For each of 12 crystals that contain zinc, the table records the density and shear modulus as calculated with PET-OMAD-S in UPET.

| crystal | structure | density (g/cm³) | shear modulus (GPa) |
|---|---|---|---|
| Sr3Ca3Zn2Au2 | Amm2 | 5.11 | 13.66 |
| Zn2Cd2TeSe3 | Pm | 5.62 | 18.65 |
| La2ZnPd2Sn | Pc | 8.11 | 19.41 |
| ZnBe2Cd4HgSe8 | Cm | 5.83 | 19.47 |
| ZnCd3S4 | P-4m2 | 4.74 | 19.95 |
| ZnCd2S3 | P3m1 | 4.68 | 20.87 |
| Na2MgZnAs2 | P-4m2 | 3.73 | 21.55 |
| Zn3CdTe2S2 | Cmm2 | 5.27 | 22.79 |
| BaZnPdAs2 | C2/m | 7.07 | 23.10 |
| Zn7HgTe2Se6 | Amm2 | 5.89 | 23.99 |
| ZnAl2Se4 | I-4 | 4.39 | 26.74 |
| ZnBe3Te4 | P-43m | 5.31 | 35.73 |

In this table the highest density belongs to La2ZnPd2Sn (8.11 g/cm³) and the lowest to Na2MgZnAs2 (3.73 g/cm³). Across the table, the shear modulus does not follow the density in any evident way. Close agreement in density between Zn3CdTe2S2 and ZnBe3Te4 (5.27 g/cm³ against 5.31 g/cm³) is not matched in shear modulus, where the values are 22.79 GPa and 35.73 GPa.

Calculations of this kind do not show whether all of these crystals can be made, and some exist only on paper.